The following table collects band gaps for 7 crystals of space group I-4m2 that contain phosphorus. These are calculated values, obtained with PBEsol using Quantum ESPRESSO. These calculations start from structures that had been relaxed with PBE, not with the method used for the values themselves. The mean atomic mass in the table is not a result of the calculations. It follows directly from the formula.

```
crystal    mean atomic mass (u)  band gap (eV)
In5As2P3                     82           0.00
CaFeCoP2                     43           0.00
AlIn2As2P                    73           0.35
Ga2In3P5                     64           0.61
Ga5As2P3                     59           0.85
Al5As2P3                     38           1.34
Al3Ga2P5                     38           1.51
```

Crystals with a larger band gap tend to have a lower mean atomic mass. Ga2In3P5 and CaFeCoP2 are one example that goes against this tendency. Ga2In3P5 has the larger band gap (0.61 eV against 0.00 eV), but its mean atomic mass is higher: 64 u against 43 u. The series Al5As2P3 1.34 eV, Ga5As2P3 0.85 eV, In5As2P3 0.00 eV differs in a single element, taken further down the same group each time. Along it the band gap drops at every step.

Calculations with PBEsol usually give band gaps that are smaller than measured.